### Calculated mean nearest-neighbour distance, Fermi velocity and density of crystals of space group Pmmm that contain copper

Calculated values of mean nearest-neighbour distance, Fermi velocity and density are given below for 11 crystals of space group Pmmm that contain copper. All were obtained with PBE using VASP.

```
crystal   mean nearest-neighbour distance (Å)  mean Fermi velocity (×10⁵ m/s)  density (g/cm³)
Ta2CuAu                                2.7888                             4.6           15.689
Ta2AlCu                                2.7843                             3.9           11.745
AlCuAgPt                               2.6654                             7.0           11.032
MnCuPd2                                2.6603                             5.1            9.590
Ti2AlCu                                2.6583                             3.0            5.061
AlCuRuW                                2.6372                             4.9           10.952
CoCu3                                  2.4987                             2.9            8.840
CaCuTeO                                2.3936                             3.7            4.420
CaCuSeO                                2.3064                             4.9            4.328
CaCuSO                                 2.2608                             5.8            3.752
MgCuSO                                 2.1593                             4.8            3.793
```

Among the crystals listed, Ta2CuAu has the highest density, at 15.689 g/cm³, and CaCuSO the lowest, at 3.752 g/cm³. Where the mean nearest-neighbour distance is larger, the density is, as a rule, higher too. An exception is formed by MnCuPd2 and AlCuRuW: the mean nearest-neighbour distance of MnCuPd2 (2.6603 Å) is larger than that of AlCuRuW (2.6372 Å), yet its density (9.590 g/cm³) is lower than that of AlCuRuW (10.952 g/cm³). When one element is replaced by its heavier group homologues, as in CaCuSO 3.752 g/cm³, CaCuSeO 4.328 g/cm³, CaCuTeO 4.420 g/cm³, the density is found to increase at each step. Although Ti2AlCu and AlCuRuW have almost equal mean nearest-neighbour distances, 2.6583 Å and 2.6372 Å, their densities are clearly different, at 5.061 g/cm³ and 10.952 g/cm³. A mean density of 4.073 g/cm³ is found for the 4 crystals that contain oxygen, compared with 10.416 g/cm³ for the remainder. Measured volumes are usually slightly smaller than those from PBE, and the calculated densities are thus slightly too low. Some of these crystals exist only on paper, and calculations of this kind do not show whether all of them can be made.